## A table of crystals that contain yttrium and their formation energy, density and volume per atom

Below are calculated formation energy, density and volume per atom for 11 crystals that contain yttrium. The calculations used MACE-MPA-0 and ran in MACE 0.3.16. The mean atomic mass is bookkeeping. It follows from the formula of each crystal.

```
crystal    structure  formation energy (eV/atom)  density (g/cm³)  mean atomic mass (u)  volume per atom (Å³)
YCu2            Imma                      -0.271            6.565                  72.0                  18.2
YAlNi          P-62m                      -0.606            5.265                  58.2                  18.4
LiY2Si2       P4/mbm                      -0.689            3.759                  48.2                  21.3
YAl3InN5        Imm2                      -0.878            5.477                  35.5                  10.8
YCo4Ni         P-6m2                      -0.138            7.683                  63.9                  13.8
NaYO2           R-3m                      -2.915            4.186                  36.0                  14.3
Y2BiO2        I4/mmm                      -2.768            6.770                  83.8                  20.5
LaYSb2Te2       P4mm                      -1.201            6.653                 121.1                  30.2
YNbO4           P2/c                      -3.266            5.344                  41.0                  12.7
YGaO3       P6_3/mmc                      -2.869            5.370                  41.3                  12.8
Y2MnSe4       spinel                      -1.489            4.599                  78.4                  28.3
```

At the top for volume per atom stands LaYSb2Te2, with 30.2 Å³. At the bottom stands YAl3InN5, with 10.8 Å³. Crystals with a larger volume per atom mostly have a higher mean atomic mass as well. The rule is not strict, though. The tendency does not hold for LiY2Si2 and YCu2. With 21.3 Å³ against 18.2 Å³, LiY2Si2 has the larger volume per atom, but with 48.2 u against 72.0 u, its mean atomic mass is lower.